## Computed volume per atom and formation energy for crystals of space group I-42d

The table below lists the volume per atom and formation energy of 12 crystals of space group I-42d, all calculated with MACE-MPA-0 in MACE.

```
crystal,volume per atom (Å³),formation energy (eV/atom)
Ge3Sn,21.6,0.18
In2AsP,28.0,-0.25
MgSiAs2,24.0,-0.31
SnS2,29.7,-0.32
CrS2,24.0,-0.37
MgSiP2,21.2,-0.44
AlAuSe2,24.9,-0.48
ScCuS2,21.5,-1.14
MgSiN2,10.8,-1.20
Mg2SO,17.5,-1.92
ZnBeO2,9.3,-2.19
ZrHf3O8,14.4,-3.67
```

Crystals with a higher formation energy mostly have a larger volume per atom as well. Compare Ge3Sn with SnS2. The formation energy is higher for Ge3Sn, 0.18 eV/atom against −0.32 eV/atom, and still the volume per atom of Ge3Sn is smaller: 21.6 Å³ against 29.7 Å³. The mean volume per atom reaches 13.7 Å³ in the 3 crystals that contain oxygen and 22.9 Å³ in the remaining crystals. Each step down the group brings a larger value of the volume per atom: MgSiN2 10.8 Å³, MgSiP2 21.2 Å³, MgSiAs2 24.0 Å³.